Below are the maximum shift of a host atom and outward shift of the neighbours for 17 mercury vacancies in crystals that contain tellurium, calculated with Stillinger-Weber as implemented in LAMMPS.

| crystal | crystal structure | defect | max. shift of a host atom (Å) | mean outward shift of neighbours (Å) |
|---|---|---|---|---|
| HgTe | wurtzite | Hg vacancy, cell of 35 atoms | 0.59 | −0.59 |
| HgCdTe2 | R3m | Hg vacancy (site 1 of 2), cell of 31 atoms | 0.60 | −0.57 |
| ZnHg4Te5 | R3m | Hg vacancy (site 3 of 4), cell of 29 atoms | 0.61 | −0.57 |
| ZnCd2Hg3Te6 | P3m1 | Hg vacancy (site 3 of 3), cell of 35 atoms | 0.59 | −0.57 |
| Zn2CdHg3Te6 | P3m1 | Hg vacancy (site 1 of 3), cell of 35 atoms | 0.58 | −0.57 |
| Zn3CdHg3Te7 | R3m | Hg vacancy (site 3 of 3), cell of 41 atoms | 0.58 | −0.56 |
| Hg3Te2S | P3m1 | Hg vacancy (next to 4 Te), cell of 23 atoms | 0.67 | −0.55 |
| ZnHg2Te3 | Cm | Hg vacancy (site 4 of 4), cell of 23 atoms | 0.59 | −0.55 |
| ZnCdHgTe3 | P3m1 | Hg vacancy, cell of 23 atoms | 0.56 | −0.55 |
| HgZnTe2 | P3m1 | Hg vacancy, cell of 35 atoms | 0.54 | −0.54 |
| Hg6Te5Se | P3m1 | Hg vacancy (site 2 of 6), cell of 35 atoms | 0.56 | −0.42 |
| ZnHg3Te2Se2 | Cm | Hg vacancy (next to 1 Se and 3 Te), cell of 31 atoms | 0.58 | −0.36 |
| Hg5Te2S3 | R3m | Hg vacancy (site 5 of 5), cell of 29 atoms | 0.46 | −0.32 |
| Hg6TeSe5 | P3m1 | Hg vacancy (site 5 of 6), cell of 35 atoms | 0.03 | 0.03 |
| Hg6Te3Se2S | P3m1 | Hg vacancy (site 6 of 6), cell of 35 atoms | 0.07 | 0.04 |
| Hg2TeSe | R3m | Hg vacancy (next to 3 Se and 1 Te), cell of 27 atoms | 0.13 | 0.08 |
| CdHgTeS | R3m | Hg vacancy, cell of 27 atoms | 0.21 | 0.14 |

The Hg vacancy in CdHgTeS has the largest outward shift of the neighbours in the table at 0.14 Å, while the Hg vacancy in HgTe has the smallest at −0.59 Å. As a rough rule in this table, the maximum shift of a host atom is smaller for crystals whose outward shift of the neighbours is larger, although not every pair follows it. This does not hold for the Hg vacancy in Hg3Te2S and the Hg vacancy in Zn2CdHg3Te6: the outward shift of the neighbours of the Hg vacancy in Hg3Te2S is larger (−0.55 Å compared with −0.57 Å), but its maximum shift of a host atom is larger, 0.67 Å against 0.58 Å. The mean outward shift of the neighbours is −0.13 Å over the 5 crystals that contain selenium and −0.48 Å over the others.